For 9 point defects in crystals that contain tin, the density of states near the Fermi level, outward shift of the neighbours and maximum shift of a host atom were calculated with PBEsol in GPAW 26.7.0 and are given in the table.

| crystal | crystal structure | defect | DOS within 0.4 eV of the Fermi level (states/eV per atom) | mean outward shift of neighbours (Å) | max. shift of a host atom (Å) |
|---|---|---|---|---|---|
| Si4GeSn3 | R3m | Si-on-Ge antisite, cell of 32 atoms | 0.15 | -0.041 | 0.0 |
| SiGeSn | P3m1 | Si vacancy (next to 3 Ge and 1 Sn), cell of 23 atoms | 0.23 | -0.347 | 1.0 |
| SiGe2Sn | P3m1 | Ge vacancy (next to 3 Ge and 1 Sn), cell of 31 atoms | 0.22 | -0.286 | 0.7 |
| Ge5Sn3 | R3m | Sn vacancy (site 1 of 3), cell of 31 atoms | 0.25 | -0.486 | 0.6 |
| Ge6SnC | P3m1 | Ge vacancy (site 4 of 6), cell of 31 atoms | 0.24 | -0.421 | 0.5 |
| Si5Ge5Sn4 | Cm | Sn-on-Ge antisite (site 3 of 5), cell of 28 atoms | 0.05 | 0.121 | 0.2 |
| Ge3Sn | R3m | Ge vacancy (next to 3 Ge and 1 Sn), cell of 27 atoms | 0.25 | -0.507 | 2.1 |
| CdSnPbTe3 | P3m1 | Te vacancy (next to 3 Pb and 3 Sn), cell of 23 atoms | 0.30 | -0.116 | 0.3 |
| Si2GeSn | P3m1 | Sn-on-Ge antisite, cell of 36 atoms | 0.08 | 0.129 | 0.1 |

The tendency is clear but not strict: a higher density of states near the Fermi level usually means a smaller outward shift of the neighbours. The Te vacancy in CdSnPbTe3 goes against this: its density of states near the Fermi level is higher than that of the Ge vacancy in Ge6SnC (0.30 states/eV per atom against 0.24 states/eV per atom), yet its outward shift of the neighbours is larger (-0.116 Å against -0.421 Å). The highest density of states near the Fermi level in the table belongs to the Te vacancy in CdSnPbTe3 (0.30 states/eV per atom), the lowest to the Sn-on-Ge antisite in Si5Ge5Sn4 (0.05 states/eV per atom). The mean density of states near the Fermi level is 0.15 states/eV per atom among the 5 crystals that contain silicon and 0.26 states/eV per atom among the rest.